# Calculated minimum direct gaps of crystals of four elements

For 10 crystals of four elements we calculated the minimum direct gaps with HSE06@PBE in GPAW 26.7.0. The values are set out in the following table. Structural relaxation was carried out separately, with PBEsol, prior to these calculations. The mean atomic mass is not a calculated result: it follows directly from the chemical formula.

```
crystal      structure  mean atomic mass (u)  minimum direct gap (eV)
CsCSN             Pnma                  47.7                    5.400
LiHgAs3O6           R3                  48.0                    3.463
Cd4Pb2SeS5        P3m1                  91.9                    1.968
Sn2Pb3Te4Se         Cm                 144.8                    0.481
ZrHfN2F2         P-4m2                  56.0                    5.364
CaMoPb2O6        Fm-3m                  64.6                    3.526
Cd5PbTeSe5          Cm                 107.6                    1.959
Ca3BiPO8           R3m                  37.6                    3.132
AlInSbP            R3m                  73.6                    0.729
CaZnTeSe           R3m                  78.0                    2.075
```

The largest minimum direct gap belongs to CsCSN (5.400 eV) and the smallest to Sn2Pb3Te4Se (0.481 eV). Broadly, mean atomic mass and minimum direct gap move in opposite directions: where the mean atomic mass is higher, the minimum direct gap is usually smaller.

Compare ZrHfN2F2 with Ca3BiPO8: mean atomic mass 56.0 u against 37.6 u, minimum direct gap 5.364 eV against 3.132 eV. Here the higher mean atomic mass comes with a larger minimum direct gap, contrary to the tendency. The 4 crystals that contain selenium have a mean minimum direct gap of 1.621 eV, against 3.602 eV for the remainder.